# Band gap, ionisation energy and electron affinity across sheets that contain selenium

This table gives calculated band gap, ionisation energy and electron affinity for 14 sheets that contain selenium. The calculations used PBE and were run in GPAW.

| crystal | band gap (eV) | ionisation energy (eV) | electron affinity (eV) |
|---|---|---|---|
| Ge4TeSe2S | 1.11 | 4.5 | 3.37 |
| Zn3GeTeSe2S | 1.34 | 5.0 | 3.65 |
| Al2GaSe2S | 2.11 | 5.9 | 3.81 |
| VReSe4 | 1.01 | 5.2 | 4.15 |
| Pt2SnSe6 | 1.05 | 5.5 | 4.44 |
| MnFeP2Se6 | 0.45 | 4.9 | 4.44 |
| Mg2GeSe6S | 1.48 | 6.1 | 4.60 |
| ZnSe | 0.18 | 5.0 | 4.81 |
| Bi4Sb2Te3Se6 | 0.88 | 5.7 | 4.82 |
| Bi2Sb2Se3S3 | 0.56 | 5.8 | 5.21 |
| SiGeSn2Se2S6 | 0.58 | 6.3 | 5.68 |
| ZrSn3Se8 | 0.26 | 6.0 | 5.79 |
| HfSn3SeS7 | 0.71 | 6.5 | 5.82 |
| ZrSnSe2S2 | 0.00 | 6.2 | 6.19 |

On the whole, the ionisation energy and the electron affinity rise together, though not in every case. Al2GaSe2S and ZnSe are an exception. Al2GaSe2S has a higher ionisation energy than ZnSe (5.9 eV and 5.0 eV), but a smaller electron affinity (3.81 eV and 4.81 eV). ZrSnSe2S2 has the largest electron affinity in the table, at 6.19 eV. Ge4TeSe2S has the smallest electron affinity, at 3.37 eV.